Crystals that contain scandium and their calculated band gaps

Calculated values of the band gaps for 11 crystals that contain scandium are summarized below. The calculations used HSE06 as implemented in VASP 6.6.1. All structures used here were relaxed beforehand with r2SCAN. Only the mean atomic mass is not a computed quantity here, as it is determined by the formula.

```
crystal           structure  band gap (eV)  mean atomic mass (u)
ScTaO4                  P-1           5.06                    48
LuScAl2O6            P2_1/c           4.78                    37
Sc2TaNbO8              Pnc2           4.51                    41
Sc3Al3Ga3In2BN12         P3           2.85                    35
ScTaSn2O6             Fm-3m           2.77                    56
YSc2In2N5              Immm           2.17                    48
ScInN2                 P3m1           1.79                    47
Sc2H2C                I-4m2           1.57                    21
Y6ScInN8               P2/m           1.47                    50
Sc2SnTe4              I-4m2           0.82                   103
ScAlSiO                R-3m           0.00                    29
```

Sorting the crystals by band gap does not bring any clear order into their mean atomic masses. The largest band gap in the table belongs to ScTaO4 (5.06 eV), and the smallest to ScAlSiO (0.00 eV). Averaged over the 3 crystals that contain tantalum, the band gap is 4.11 eV. For the remaining crystals, the average is 1.93 eV.